For 12 films that contain titanium I ran PET-OMat-S+D3(BJ) calculations in UPET. The table shows the resulting mean nearest-neighbour distance and surface energy.

```
crystal           crystal structure    film  mean nearest-neighbour distance (Å)  surface energy (J/m²)
TiBrCl(100)                  P4/nmm  11.5 Å                                 2.59                   0.34
Ti2GaPt2Sb(110)               I-42d   4.3 Å                                 2.53                   1.98
Ti3Pt3SiGe2(100)              I-4m2   6.3 Å                                 2.50                   2.45
Ti2NiPtSi2(010)              Pmc2_1  14.5 Å                                 2.41                   3.02
TiSnS4(110)                    Imma   5.0 Å                                 2.36                   0.50
Sr2TiSnO6(100)                 I4/m   5.6 Å                                 2.02                   1.13
HfTiO4(100)                    Pmma   5.8 Å                                 1.92                   1.11
ZrTiO4(001)                    P2/c   5.2 Å                                 1.91                   1.21
Li2TiO3(010)                   C2/c   4.3 Å                                 1.91                   2.66
TiSiC2(11-20)                P6_3mc   8.1 Å                                 1.88                   2.26
MgTi2O5(001)                   Cmcm  15.2 Å                                 1.86                   1.42
TiO2(100)                      Pbcn   9.2 Å                                 1.84                   1.57
```

In this set, the mean nearest-neighbour distance and the surface energy don't seem to be connected in any obvious way. Of all the entries, TiBrCl(100) comes out with the largest mean nearest-neighbour distance (2.59 Å), while the smallest mean nearest-neighbour distance belongs to TiO2(100) (1.84 Å). HfTiO4(100) and Li2TiO3(010) have nearly the same mean nearest-neighbour distance (1.92 Å and 1.91 Å), but their surface energy differs clearly: 1.11 J/m² against 2.66 J/m².